### Defect formation energy and density of states near the Fermi level for a set of point defects in crystals that contain germanium

Here 12 point defects in crystals that contain germanium are compared by their defect formation energy and density of states near the Fermi level, each value calculated with PBE as implemented in VASP 6.6.1.

```
crystal	crystal structure	defect	defect formation energy (eV)	DOS within 0.4 eV of the Fermi level (states/eV per atom)
Si2GeC	R3m	C-on-Ge antisite, +0.5% biaxial strain in the (0001) plane, cell of 28 atoms	-0.846	0.172
LaAlGe	I4_1md	Ge-on-Al antisite, cell of 30 atoms	0.270	0.370
W2MoSi5Ge	Cm	Ge-on-Si antisite (next to 3 Mo, 5 Si and 2 W), cell of 27 atoms	0.661	0.161
LaIrGe3	I4mm	Ir-on-Ge antisite (4-fold site), cell of 25 atoms	0.875	0.357
Nb3Ge	Pm-3n	Nb-on-Ge antisite, cell of 32 atoms	0.954	0.933
Ge5C	C2/m	C vacancy, cell of 23 atoms	1.116	0.196
Si5Ge2C3	P3m1	Si-on-C antisite (site 2 of 3), cell of 30 atoms	1.118	0.231
NiPtSiGe	Pm	Ge vacancy (8-fold site), cell of 31 atoms	1.181	0.319
SiGe4Sn3	P-43m	Cu interstitial, cell of 33 atoms	1.447	0.150
Ti4Si3Ge	Fmmm	Ti vacancy (site 1 of 2), cell of 31 atoms	1.625	0.682
MoSiGe	I4mm	Si vacancy, cell of 26 atoms	2.226	0.411
Si4GeC3	P-43m	Si interstitial, cell of 65 atoms	2.437	0.083
```

If the crystals are sorted by defect formation energy, the density of states near the Fermi level column does not follow in any clear way. At the top of the range stands the Si interstitial in Si4GeC3, with a defect formation energy of 2.437 eV. At the bottom stands the C-on-Ge antisite in Si2GeC, with -0.846 eV.